**Computed effective electron mass, effective hole mass and mean nearest-neighbour distance for a set of crystals of space group P3m1**

This section reports the effective electron mass, effective hole mass and mean nearest-neighbour distance of 13 crystals of space group P3m1. The values were calculated with ABINIT 10.8.3, using LDA.

| crystal | electron mass (mₑ) | hole mass (mₑ) | mean nearest-neighbour distance (Å) |
|---|---|---|---|
| Mg3ZnO4 | 0.3 | 1.014 | 1.950 |
| YScGaN3 | 0.3 | 0.650 | 2.217 |
| MgBeSe2 | 0.2 | 0.523 | 2.288 |
| Be2HgS3 | 0.2 | 0.517 | 2.126 |
| Mg3ZnSe4 | 0.2 | 0.411 | 2.489 |
| GaB2PN2 | 0.4 | 0.379 | 1.639 |
| Mg2HgS3 | 0.1 | 0.347 | 2.439 |
| MgCdSe2 | 0.1 | 0.325 | 2.563 |
| AlInP2 | 0.3 | 0.297 | 2.392 |
| Zn2HgS3 | 0.1 | 0.270 | 2.322 |
| B3AsP2 | 0.3 | 0.269 | 1.953 |
| B3Sb2As | 0.3 | 0.223 | 2.141 |
| InAlSb2 | 0.1 | 0.093 | 2.682 |

The smallest mean nearest-neighbour distance was calculated for GaB2PN2, 1.639 Å, whereas InAlSb2 reaches the largest mean nearest-neighbour distance in the set, 2.682 Å. In general, the effective electron mass is smaller where the mean nearest-neighbour distance is larger. This does not hold for AlInP2 compared with Be2HgS3. With a larger mean nearest-neighbour distance, 2.392 Å versus 2.126 Å, AlInP2 nonetheless has a larger effective electron mass, 0.3 mₑ versus 0.2 mₑ.